I calculated the formation energy, density and mean nearest-neighbour distance of 6 crystals that contain palladium with MACE-MPA-0+D3(BJ) in MACE. The results are in the table. The mean atomic masses are taken from the formulas and were not calculated.

```
crystal        structure  formation energy (eV/atom)  density (g/cm³)  mean nearest-neighbour distance (Å)  mean atomic mass (u)
Li2PdH4           I4/mmm                     -0.3830             3.29                                 1.80                 17.76
Li2PdO2             Immm                     -1.5080             4.86                                 1.95                 30.46
Sr2ZrPdO6          Fm-3m                     -2.5400             5.86                                 2.17                 46.89
BaSrZrPdO6         F-43m                     -2.5307             6.29                                 2.19                 51.86
Ba2ZrPdO6          Fm-3m                     -2.5309             6.71                                 2.22                 56.83
ZrPdSn      half-Heusler                     -0.7816             8.32                                 2.74                105.45
```

ZrPdSn has the largest mean nearest-neighbour distance in the table (2.74 Å). The smallest mean nearest-neighbour distance belongs to Li2PdH4 (1.80 Å). The mean nearest-neighbour distance and the mean atomic mass put the crystals in one and the same order.